**Properties of point defects in crystals that contain magnesium: maximum gap near the Fermi level and maximum atomic spin moment**

The table below lists the maximum gap near the Fermi level and maximum atomic spin moment of 13 point defects in crystals that contain magnesium, calculated with r2SCAN in GPAW.

```
crystal    crystal structure                                      defect  max. gap near the Fermi level (eV)  max. spin moment of an atom (μB)
MgZnMo2O8                 P2                  Ta-doped, cell of 24 atoms                               2.704                               0.1
MgO                rock salt                Mg vacancy, cell of 31 atoms                               5.811                               0.1
Na2MgC2O6                R-3                  Pb-doped, cell of 44 atoms                               2.709                               0.1
MgTe                wurtzite                Mg vacancy, cell of 35 atoms                               2.796                               0.2
Mg4SiGeO8               P3m1  Mg vacancy (site 2 of 2), cell of 27 atoms                               4.250                               0.2
RbMgBO3             P6_3/mmc                  Si-doped, cell of 36 atoms                               2.143                               0.3
K2MgZnF6               Fm-3m                                    14.3% Tl                               3.226                               0.3
MgZnO2                  R-3m            F interstitial, cell of 29 atoms                               1.932                               0.3
MgSiO3                  C2/c                  Au-doped, cell of 40 atoms                               2.527                               0.6
Mg2ZnO3                P-6m2                                      25% Cu                               0.275                               0.7
MgV2O6                  C2/m   O vacancy (3-fold site), cell of 26 atoms                               2.410                               1.5
MgMnO3                   R-3                Mg vacancy, cell of 39 atoms                               2.186                               2.8
MgZn2O3                 Imm2                                      25% Mn                               0.612                               4.3
```

Crystals with a larger maximum atomic spin moment generally have a smaller maximum gap near the Fermi level. Against this tendency, the maximum gap near the Fermi level of K2MgZnF6 with 14.3% Tl is larger than that of Ta-doped MgZnMo2O8, 3.226 eV as opposed to 2.704 eV, even though K2MgZnF6 with 14.3% Tl has the larger maximum atomic spin moment of the two (0.3 μB as opposed to 0.1 μB). Among these crystals, the Mg vacancy in MgO shows the largest maximum gap near the Fermi level (5.811 eV), while Mg2ZnO3 with 25% Cu shows the smallest (0.275 eV). A mean maximum gap near the Fermi level of 1.750 eV is found for the 5 crystals that contain zinc, against 3.104 eV for all others in the table.